The table lists the density, mean nearest-neighbour distance and band gap of 8 crystals of space group Imm2 that contain oxygen, as calculated with PBE+D3(BJ) in VASP.

| crystal | density (g/cm³) | mean nearest-neighbour distance (Å) | band gap (eV) |
|---|---|---|---|
| Na2Bi2SO3 | 5.74 | 2.357 | 1.56 |
| Cd3Cu5O8 | 6.40 | 1.999 | 0.00 |
| As2CO5 | 4.32 | 1.635 | 0.67 |
| Sb2CO5 | 5.34 | 1.728 | 1.08 |
| Ag2Bi2SO3 | 8.18 | 2.297 | 0.37 |
| P2CO5 | 2.73 | 1.501 | 0.00 |
| Sc2CO5 | 3.26 | 1.643 | 2.17 |
| GeSb2O5 | 5.16 | 1.929 | 0.27 |

Where the density is higher, the mean nearest-neighbour distance is, as a rule, larger too. This tendency is not followed by Cd3Cu5O8 and Na2Bi2SO3. Although Cd3Cu5O8 has the higher density (6.40 g/cm³ against 5.74 g/cm³), its mean nearest-neighbour distance is smaller (1.999 Å against 2.357 Å). The series P2CO5 1.501 Å, As2CO5 1.635 Å, Sb2CO5 1.728 Å differs only in one element, taken successively further down its group. The mean nearest-neighbour distance increases at every step. The largest mean nearest-neighbour distance in the table is found for Na2Bi2SO3 (2.357 Å), the smallest for P2CO5 (1.501 Å).